The following table gives the volume per atom and density for 9 crystals of space group Cmmm that contain selenium. These values come from PBEsol calculations carried out in GPAW. The mean atomic mass follows from the formula alone and does not depend on the calculations.

\begin{tabular}{lrrr}
\hline
crystal & volume per atom (Å³) & density (g/cm³) & mean atomic mass (u) \\
\hline
VAlSe2O2 & 14.4 & 5.2 & 44.64 \\
GaIn3Se4 & 23.4 & 6.5 & 91.26 \\
Sn3PbSe8 & 28.0 & 5.9 & 99.59 \\
Sn4TeSe3 & 27.3 & 6.4 & 104.92 \\
Cd7SnSe4S4 & 21.3 & 6.6 & 84.36 \\
NbCrSe4 & 21.3 & 6.0 & 76.80 \\
SnPb3Se4 & 27.7 & 7.9 & 132.02 \\
InSbSe4 & 27.4 & 5.6 & 92.08 \\
Ge3PbSe8 & 24.9 & 5.9 & 88.07 \\
\hline
\end{tabular}

Crystals with a larger volume per atom tend to have a higher mean atomic mass as well. Sn3PbSe8 departs from this trend. Its volume per atom is larger than that of Sn4TeSe3 (28.0 Å³ against 27.3 Å³), yet its mean atomic mass is lower (99.59 u against 104.92 u). The volume per atom spans from 14.4 Å³ for VAlSe2O2 to 28.0 Å³ for Sn3PbSe8.